**Ionisation energy, minimum direct gap and electron affinity for a set of films that contain sulfur**

Below you will find 7 films that contain sulfur with their ionisation energy, minimum direct gap and electron affinity, all of them computed with LDA in VASP. The crystal structures were relaxed beforehand with a different method, PBEsol.

| crystal | crystal structure | film | ionisation energy (eV) | minimum direct gap (eV) | electron affinity (eV) |
|---|---|---|---|---|---|
| Pb5SeS4(010) | Immm | 5.9 Å | 4.55 | 1.30 | 3.245 |
| KBiS2(11-20) | – | 10 Å, K at the surface | 4.60 | 1.13 | 3.473 |
| CaPbS2(11-20) | R-3m | 8.1 Å | 4.67 | 1.80 | 2.905 |
| Ge3TeSeS(11-20) | P3m1 | 5.9 Å | 4.87 | 0.56 | 4.395 |
| Ir2SbAsS2(001) | P2_1 | 17.7 Å | 5.20 | 0.55 | 4.811 |
| Y2SO2(11-20) | P-3m1 | 3.8 Å | 5.24 | 2.61 | 2.674 |
| Zn2SeS(11-20) | P3m1 | 5.8 Å | 6.27 | 2.43 | 3.832 |

The smallest minimum direct gap belongs to Ir2SbAsS2(001), at 0.55 eV. The largest belongs to Y2SO2(11-20), at 2.61 eV. The minimum direct gap and the electron affinity mostly move in opposite directions here: when the minimum direct gap is larger, the electron affinity tends to be smaller. This does not hold for Zn2SeS(11-20) and Pb5SeS4(010). Although Zn2SeS(11-20) has a larger minimum direct gap, 2.43 eV against 1.30 eV, its electron affinity of 3.832 eV is larger than the 3.245 eV of Pb5SeS4(010).